### Crystals of two elements compared by Fermi velocity and maximum atomic spin moment

The Fermi velocity and maximum atomic spin moment of 13 crystals of two elements were calculated with PBE in FLEUR and are gathered in the table that follows. The geometries are taken from an earlier relaxation carried out with PBEsol.

| crystal | mean Fermi velocity (×10⁵ m/s) | max. spin moment of an atom (μB) |
|---|---|---|
| CoCu2 (I4/mmm) | 3.641 | 1.63 |
| CrTe (NiAs type) | 3.577 | 3.23 |
| FeAs (NiAs type) | 3.473 | 0.94 |
| NiO (rock salt) | 3.424 | 1.33 |
| InCo (R-3m) | 3.383 | 0.89 |
| FeRh (CsCl type) | 3.121 | 3.17 |
| VPd3 (I4/mmm) | 2.966 | 0.44 |
| Co3Pd (Fm-3m) | 2.912 | 1.92 |
| MnS (NiAs type) | 2.768 | 3.07 |
| VFe2 (CdI2 type) | 2.726 | 1.01 |
| CrB2 (P6/mmm) | 2.714 | 0.55 |
| FeO (P4_2/mmc) | 1.655 | 1.86 |
| HoAs (rock salt) | 0.307 | 3.74 |

Whatever the Fermi velocity, the maximum atomic spin moment varies without any evident dependence on it in this set. The maximum atomic spin moment ranges from 0.44 μB for VPd3 to 3.74 μB for HoAs.